The Fermi velocity and lattice parameter a tabulated here were calculated for 9 crystals of space group P4mm that contain ruthenium. The calculations used PBE and were run in Quantum ESPRESSO.

| crystal | mean Fermi velocity (×10⁵ m/s) | a (Å) |
|---|---|---|
| NbAlCoRu | 2.827 | 3.0954 |
| TiPtRuW | 3.248 | 3.2329 |
| TiNiRuW | 2.724 | 3.1370 |
| MnCoPtRu | 2.627 | 2.7221 |
| TiCuRuW | 3.612 | 3.1407 |
| ZnNiRuSn | 4.987 | 3.1787 |
| CoRuSi2 | 2.721 | 3.0809 |
| NbRu2Mo | 2.775 | 3.1874 |
| AlCuIrRu | 2.651 | 2.8815 |

Crystals with a higher Fermi velocity tend, on the whole, to have a larger lattice parameter a as well. An exception is TiCuRuW compared with NbRu2Mo: although the Fermi velocity of TiCuRuW is higher (3.612 ×10⁵ m/s against 2.775 ×10⁵ m/s), its lattice parameter a is smaller (3.1407 Å against 3.1874 Å). In terms of lattice parameter a, TiPtRuW (3.2329 Å) and MnCoPtRu (2.7221 Å) mark the two ends of the range.